## Computed band gaps of selected crystals with the rock-salt structure that contain chlorine

For 7 crystals with the rock-salt structure that contain chlorine, the band gaps were computed with HSE06@PBE, using GPAW. The results are given in the table. Structural relaxation was done beforehand with PBE. No calculation was needed for the mean atomic mass, since it follows from the formula.

```
crystal  mean atomic mass (u)  band gap (eV)
TlCl                      120          3.251
CsCl                       84          6.097
AgCl                       72          2.362
RbCl                       60          6.118
KCl                        37          6.329
NaCl                       29          6.278
LiCl                       21          7.565
```

Crystals with a higher mean atomic mass mostly have a smaller band gap, though this is a tendency and not a strict rule. TlCl and AgCl go against this trend. TlCl has the higher mean atomic mass of the two (120 u against 72 u), yet its band gap (3.251 eV) is larger than that of AgCl (2.362 eV).